This entry collects volume per atom, effective electron mass, effective hole mass and band gap for 10 crystals that contain arsenic. None of the values is measured: I calculated all of them in VASP 6.6.1 with r2SCAN.

\begin{tabular}{lrrrrr}
\hline
crystal & structure & volume per atom (Å³) & electron mass (mₑ) & hole mass (mₑ) & band gap (eV) \\
\hline
Ga3InAs4 & Amm2 & 24.2 & 0.033 & 0.1 & 0.38 \\
In2AsP & Ima2 & 27.1 & 0.038 & 0.1 & 0.50 \\
Al3GaIn2Sb2As4 & C2 & 26.7 & 0.070 & 0.1 & 0.72 \\
Al4Sb3As & Amm2 & 27.8 & 0.153 & 0.2 & 0.85 \\
Al2Ga4SbAs3P2 & Cm & 22.9 & 0.164 & 0.2 & 0.83 \\
Ga3AsP2 & Cm & 21.0 & 0.175 & 0.2 & 1.45 \\
Na4ZnAsP & R3m & 25.6 & 0.213 & 0.8 & 1.18 \\
Ca6SbAsN2 & Fm-3m & 22.2 & 0.253 & 0.2 & 0.89 \\
Zn2As2O7 & C2/m & 11.9 & 0.306 & 1.6 & 2.68 \\
InAsO3 & R3m & 15.6 & 0.481 & 2.2 & 3.37 \\
\hline
\end{tabular}

The volume per atom ranges from 11.9 Å³ for Zn2As2O7 to 27.8 Å³ for Al4Sb3As. Where one crystal has a larger effective electron mass than another, its volume per atom is usually smaller. Compare Al4Sb3As and Ga3InAs4. Although the effective electron mass of Al4Sb3As (0.153 mₑ) is larger than that of Ga3InAs4 (0.033 mₑ), the volume per atom of Al4Sb3As (27.8 Å³) is larger than that of Ga3InAs4 (24.2 Å³).